Calculated formation energy and maximum zone-centre phonon frequency without LO shift for crystals that contain sulfur

Logged here are 6 crystals that contain sulfur with their formation energy and maximum zone-centre phonon frequency without LO shift, computed at the MACE-MPA-0 level using MACE.

<table>
<tr><th>crystal</th><th>structure</th><th>formation energy (eV/atom)</th><th>max. phonon at Γ, no LO shift (cm⁻¹)</th></tr>
<tr><td>Zr3HfS8</td><td>C222</td><td>-1.4290</td><td>355</td></tr>
<tr><td>CaIrSO2</td><td>P4/mmm</td><td>-1.1263</td><td>717</td></tr>
<tr><td>HfAg2WS6</td><td>R3</td><td>-0.4943</td><td>409</td></tr>
<tr><td>Zn3HgTe2S2</td><td>P3m1</td><td>-0.4397</td><td>271</td></tr>
<tr><td>Cd4TeSeS2</td><td>I-4m2</td><td>-0.4218</td><td>233</td></tr>
<tr><td>CdCuSeS</td><td>Pmm2</td><td>-0.3313</td><td>258</td></tr>
</table>

The formation energy is highest for CdCuSeS (-0.3313 eV/atom) and lowest for Zr3HfS8 (-1.4290 eV/atom). By and large, the formation energy falls as the maximum zone-centre phonon frequency without LO shift rises. Crystals whose maximum zone-centre phonon frequency without LO shift is higher tend to have a formation energy that is lower. It does not hold for CaIrSO2 against Zr3HfS8: maximum zone-centre phonon frequency without LO shift 717 cm⁻¹ against 355 cm⁻¹, but formation energy -1.1263 eV/atom against -1.4290 eV/atom, so the formation energy of CaIrSO2 is higher.